The maximum shift of a host atom and defect formation energy shown for these 7 point defects in crystals that contain silicon come from PET-OMat-S calculations run in UPET 0.3.1.

| crystal | crystal structure | defect | max. shift of a host atom (Å) | defect formation energy (eV) |
|---|---|---|---|---|
| Ta2Si3C5 | R3m | Li interstitial, cell of 41 atoms | 0.66 | 0.05 |
| Si4Ge3C | R3m | Si vacancy (site 3 of 4), cell of 31 atoms | 0.53 | 1.35 |
| LaFeSi | P4/nmm | La-on-Fe antisite, cell of 24 atoms | 0.51 | 3.59 |
| Hf2TiNiSi8 | Pm | Si vacancy (next to 2 Ni and 2 Si), cell of 23 atoms | 0.50 | 0.64 |
| SiGe | P2_1/m | Ge interstitial, +2% biaxial strain in the (001) plane, cell of 65 atoms | 0.17 | 3.31 |
| Ti10Si3Ge3 | P-62m | Ti vacancy (5-fold site), cell of 31 atoms | 0.12 | 3.09 |
| Cr2MoSi6 | C222 | Cr-on-Mo antisite, cell of 36 atoms | 0.05 | 0.22 |

The maximum shift of a host atom and the defect formation energy vary here without a clear connection. The largest maximum shift of a host atom is found for the Li interstitial in Ta2Si3C5 and the smallest for the Cr-on-Mo antisite in Cr2MoSi6, with 0.66 Å and 0.05 Å.

Each defect is neutral, and its energy is for atoms exchanged with the pure elements.